## Point defects in crystals that contain antimony and their calculated distance to the site's neighbours and change in volume per atom

The table lists the distance to the site's neighbours and change in volume per atom of 12 point defects in crystals that contain antimony, calculated with rVV10 in the unnamed code.

| crystal | crystal structure | defect | mean distance to neighbours (Å) | change in volume (%) |
|---|---|---|---|---|
| GeSb2S4 | R3m | Mg-doped, cell of 28 atoms | 2.684 | -1.732 |
| PbSb4Te7 | P-3m1 | 8.33% Sn | 3.190 | -0.173 |
| YGe2SbTe5 | P3m1 | 25% Pb | 3.260 | 1.045 |
| InSbTe2S | R3m | Se-doped, cell of 35 atoms | 2.846 | -0.606 |
| Bi2Sb2Te3Se3 | R3m | 16.7% I | 3.197 | 1.607 |
| Ge2Sb2Te5 | P-3m1 | Pt-doped, cell of 36 atoms | 2.786 | -2.414 |
| Bi2Sb2Te5S | Cm | Sn-doped, cell of 30 atoms | 3.168 | -0.194 |
| Sb2Te3 | R-3m | Nb-doped, cell of 35 atoms | 2.907 | -0.769 |
| GeSb4Te6S | P-3m1 | Bi-doped, cell of 36 atoms | 3.191 | 0.451 |
| Sn2Sb2Te4S | P-3m1 | Hg-doped, cell of 36 atoms | 3.187 | -0.901 |
| GeSb4Te7 | P-3m1 | I-doped, cell of 48 atoms | 3.247 | 0.734 |
| ScGe2SbTe5 | P3m1 | In-doped, cell of 36 atoms | 3.140 | 0.773 |

The change in volume per atom ranges from -2.414 % for Pt-doped Ge2Sb2Te5 to 1.607 % for Bi2Sb2Te3Se3 with 16.7% I. For the majority of entries, a larger distance to the site's neighbours is accompanied by a larger change in volume per atom. The tendency does not hold for PbSb4Te7 with 8.33% Sn relative to In-doped ScGe2SbTe5: with 3.190 Å against 3.140 Å, PbSb4Te7 with 8.33% Sn has the larger distance to the site's neighbours, but its change in volume per atom of -0.173 % is smaller than that of In-doped ScGe2SbTe5, 0.773 %. For Bi2Sb2Te3Se3 with 16.7% I and Hg-doped Sn2Sb2Te4S, the distance to the site's neighbours is almost the same (3.197 Å versus 3.187 Å), whereas the change in volume per atom differs distinctly (1.607 % versus -0.901 %).